Each row is one of 10 crystals of the Cu3Au type, with its calculated lattice parameter a and Debye temperature. The method was PET-OMat-S, and the program was UPET 0.3.1.

| crystal | a (Å) | elastic Debye temperature (K) |
|---|---|---|
| ZnAu3 | 4.0960 | 136.5 |
| La3Al | 4.9779 | 184.9 |
| Pt3Sn | 4.0593 | 232.8 |
| TaCd3 | 4.3028 | 254.3 |
| Fe3Pt | 3.7381 | 260.1 |
| Cu3Ir | 3.6915 | 292.3 |
| Pd3Sn | 4.0393 | 296.1 |
| Ni3Sn | 3.7231 | 397.7 |
| Co3Rh | 3.6215 | 428.9 |
| Ru3W | 3.8588 | 452.8 |

Sort the rows by lattice parameter a, and the Debye temperature mostly falls. Compare Ru3W with Cu3Ir. The lattice parameter a is 3.8588 Å for Ru3W and 3.6915 Å for Cu3Ir. The Debye temperature is 452.8 K and 292.3 K. So Ru3W has the larger lattice parameter a and yet the higher Debye temperature.

Fe3Pt and Ni3Sn have nearly the same lattice parameter a, 3.7381 Å and 3.7231 Å. Their Debye temperature differs clearly, 260.1 K against 397.7 K. Down one group of the periodic table: Ni3Sn 397.7 K, Pd3Sn 296.1 K, Pt3Sn 232.8 K. The Debye temperature falls at each step. At the top for Debye temperature stands Ru3W, with 452.8 K. At the bottom stands ZnAu3, with 136.5 K.